### Calculated work function, surface energy and density of states near the Fermi level for films with (100) faces

Below, the table shows the work function, surface energy and density of states near the Fermi level of 17 films with (100) faces, as we calculate them with PBEsol in VASP 6.6.1.

| crystal | crystal structure | film | work function (eV) | surface energy (J/m²) | DOS within 0.2 eV of the Fermi level (states/eV per atom) |
|---|---|---|---|---|---|
| TiRuO4(100) | Cmmm | 12.9 Å | 5.83 | 1.1 | 0.7 |
| PdPtSi2(100) | Pmn2_1 | 7.1 Å | 4.88 | 1.7 | 0.4 |
| RhRu(100) | C2 | 9.1 Å | 4.86 | 3.2 | 1.2 |
| CoNiCu2(100) | I-4m2 | 3.5 Å | 4.85 | 2.1 | 1.1 |
| CoNiIrSi6(100) | Imm2 | 3.8 Å | 4.81 | 1.7 | 0.5 |
| GaNi2Sb(100) | Pmn2_1 | 5.5 Å | 4.75 | 1.4 | 0.6 |
| RhTe2(100) | Pnnm | 5.4 Å | 4.72 | 1.1 | 0.8 |
| Si2Ge3C(100) | Imm2 | 7.2 Å | 4.70 | 1.0 | 0.2 |
| GaNi2As(100) | Pmn2_1 | 3.4 Å | 4.59 | 1.3 | 0.8 |
| SbSe3(100) | P4/mmm | 8.7 Å | 4.54 | 0.1 | 0.5 |
| FeCo8(100) | I4/mmm | 11.1 Å | 4.49 | 2.9 | 1.1 |
| TiGaSb(100) | Fdd2 | 3.9 Å | 4.48 | 1.2 | 0.7 |
| Nb2AlN3(100) | C2/m | 4.7 Å | 4.21 | 3.0 | 0.5 |
| ZrTaN(100) | P4/nmm | 4.6 Å | 4.07 | 2.3 | 0.9 |
| TaMo(100) | Cmmm | 6.4 Å | 4.00 | 3.7 | 1.8 |
| LaCu2Ge2(100) | I4/mmm | 8.4 Å | 3.98 | 1.5 | 0.5 |
| GdNiSi(100) | P4/nmm | 10.1 Å | 3.29 | 1.5 | 0.9 |

The work function ranges from 3.29 eV for GdNiSi(100) up to 5.83 eV for TiRuO4(100). For this set of crystals, knowing the surface energy tells us little about the work function.